Using SIESTA 5.4.2 at the optB88-vdW level, we calculated the maximum atomic spin moments of 7 crystals of space group P3m1. The table summarizes the results. All structures had been relaxed with PBE+D3(BJ) prior to these calculations. Unlike the other columns, the mean atomic mass comes directly from the formula, not from the calculations.

<table>
<tr><th>crystal</th><th>mean atomic mass (u)</th><th>max. spin moment of an atom (μB)</th></tr>
<tr><td>VMoSe2S2</td><td>61.49</td><td>0.9</td></tr>
<tr><td>ReWMo2S8</td><td>68.20</td><td>0.2</td></tr>
<tr><td>VW3SeS7</td><td>75.49</td><td>0.8</td></tr>
<tr><td>InCuBr4</td><td>83.00</td><td>0.0</td></tr>
<tr><td>V2Pt3Se9S</td><td>95.33</td><td>1.6</td></tr>
<tr><td>Nb2Mo2Te3Se5</td><td>96.28</td><td>0.0</td></tr>
<tr><td>ZrHfVTe6</td><td>120.70</td><td>1.6</td></tr>
</table>

Averaged over the 4 crystals that contain vanadium, the maximum atomic spin moment is 1.2 μB. The remaining crystals average 0.1 μB. No consistent trend connects the maximum atomic spin moment with the mean atomic mass here.